# Table of density of states near the Fermi level and formation energy for crystals of space group Pmn2_1 that contain silicon

The table lists density of states near the Fermi level and formation energy for 8 crystals of space group Pmn2_1 that contain silicon, calculated with r2SCAN in GPAW 26.7.0. The mean atomic mass is taken from the formula, not computed.

| crystal | mean atomic mass (u) | DOS within 0.2 eV of the Fermi level (states/eV per atom) | formation energy (eV/atom) |
|---|---|---|---|
| TiWSi2 | 71.97 | 0.406 | -0.380 |
| TiNiSiGe | 51.82 | 0.284 | -0.386 |
| TiMoSi2 | 50.00 | 0.439 | -0.527 |
| Pt2SiGe | 122.72 | 0.223 | -0.572 |
| HfPtSi2 | 107.44 | 0.256 | -0.612 |
| NiIrSi2 | 76.77 | 0.155 | -0.627 |
| PdIrSi2 | 88.70 | 0.160 | -0.647 |
| PtIrSi2 | 110.87 | 0.122 | -0.753 |

Sorting by density of states near the Fermi level roughly sorts by formation energy as well, with higher formation energies mostly among crystals of higher density of states near the Fermi level. An exception: TiMoSi2 has a higher density of states near the Fermi level than TiWSi2 (0.439 states/eV per atom against 0.406 states/eV per atom), yet its formation energy is lower (-0.527 eV/atom against -0.380 eV/atom).

The formation energy decreases at each step down the group: NiIrSi2 -0.627 eV/atom, PdIrSi2 -0.647 eV/atom, PtIrSi2 -0.753 eV/atom. The 3 crystals that contain titanium have a mean formation energy of -0.431 eV/atom, the others one of -0.642 eV/atom.